### Calculated minimum direct gap and lattice parameter b for crystals of space group P2/c

The following table gives the minimum direct gap and lattice parameter b for 7 crystals of space group P2/c. These values come from r2SCAN+D3(BJ) calculations carried out in the unnamed code. Unlike the other columns, the mean atomic mass is derived from the formula rather than calculated.

| crystal | mean atomic mass (u) | minimum direct gap (eV) | b (Å) |
|---|---|---|---|
| YTaO4 | 56 | 5.00 | 5.431 |
| ScNbO4 | 34 | 4.08 | 5.663 |
| ScTaO4 | 48 | 4.70 | 5.670 |
| H8C13O | 8 | 2.71 | 6.026 |
| H8C13S | 9 | 2.65 | 6.179 |
| H8SeC13 | 11 | 2.54 | 6.233 |
| TeH8C13 | 13 | 2.41 | 6.336 |

Where the lattice parameter b is larger, the minimum direct gap is usually smaller. ScTaO4 departs from this trend. Its lattice parameter b is larger than that of ScNbO4 (5.670 Å against 5.663 Å), yet its minimum direct gap is larger (4.70 eV against 4.08 eV).

YTaO4 has the largest minimum direct gap in the table, and TeH8C13 has the smallest minimum direct gap. The 4 crystals that contain carbon have a mean minimum direct gap of 2.58 eV, compared with 4.59 eV for the others.